The table below lists the maximum gap near the Fermi level and maximum shift of a host atom of 6 point defects in crystals that contain thallium, as I calculated them with PBEsol in the unnamed code.

| crystal | crystal structure | defect | max. gap near the Fermi level (eV) | max. shift of a host atom (Å) |
|---|---|---|---|---|
| Tl2SiF6 | Fm-3m | F vacancy, cell of 35 atoms | 3.61 | 0.13 |
| TlCl | rock salt | Tl vacancy, cell of 31 atoms | 2.09 | 0.08 |
| ScTlS2 | P6_3/mmc | Tl vacancy, +1% biaxial strain in the (0001) plane, cell of 31 atoms | 0.89 | 0.04 |
| Tl2O | – | Tl vacancy, sheet, cell of 35 atoms | 0.75 | 0.22 |
| TlAgTe | Pnma | Tl vacancy, cell of 23 atoms | 0.58 | 0.15 |
| LuTlSe2 | R-3m | Se vacancy, cell of 27 atoms | 0.52 | 0.40 |

The maximum gap near the Fermi level ranges from 0.52 eV for the Se vacancy in LuTlSe2 to 3.61 eV for the F vacancy in Tl2SiF6. The maximum gap near the Fermi level and the maximum shift of a host atom tend to move in opposite directions, with some exceptions. One deviation concerns the F vacancy in Tl2SiF6 and the Tl vacancy in ScTlS2: with 3.61 eV against 0.89 eV, the F vacancy in Tl2SiF6 has the larger maximum gap near the Fermi level, yet its maximum shift of a host atom, 0.13 Å, is larger than the 0.04 Å of the Tl vacancy in ScTlS2.